This table gathers volume per atom, formation energy and density for 7 crystals of three elements. All of them came from PBEsol+SOC calculations run in the unnamed code.

| crystal | structure | volume per atom (Å³) | formation energy (eV/atom) | density (g/cm³) |
|---|---|---|---|---|
| LiH2N | I-4 | 7.70 | -0.56 | 1.24 |
| AgH2N | I-4 | 11.02 | 0.14 | 4.67 |
| Hf3CN2 | P-3m1 | 11.68 | -1.62 | 13.63 |
| CuSbSe2 | R-3m | 20.54 | -0.12 | 6.94 |
| MgSiSe3 | R-3 | 20.99 | -0.64 | 4.58 |
| MgSnSe3 | R-3 | 24.32 | -0.65 | 5.19 |
| CuSbTe2 | R-3m | 24.58 | -0.01 | 7.44 |

Knowing the density of a crystal here said little about its formation energy. The formation energy ranged from -1.62 eV/atom for Hf3CN2 to 0.14 eV/atom for AgH2N.